Here 8 crystals of three elements are listed with densities of states near the Fermi level. These values were calculated in GPAW with revPBE. The crystal structures had been relaxed beforehand with LDA. Unlike the other columns, the mean atomic mass follows directly from the formula.

```
crystal   structure  DOS within 0.2 eV of the Fermi level (states/eV per atom)  mean atomic mass (u)
Al3NiPd        P3m1                                                      0.245                  49.2
In2AgAu        Cmmm                                                      0.282                 133.6
VMnS4          Cmmm                                                      0.676                  39.0
Au2BrCl        R-3m                                                      0.299                 127.3
CaCdSb        P-62m                                                      0.506                  91.4
Li2AgSn     Heusler                                                      0.267                  60.1
Tl2PdSi2      P-3m1                                                      0.340                 114.3
CaCdPb        P-62m                                                      0.177                 119.9
```

Across this table, knowing the mean atomic mass of a crystal says little about its density of states near the Fermi level.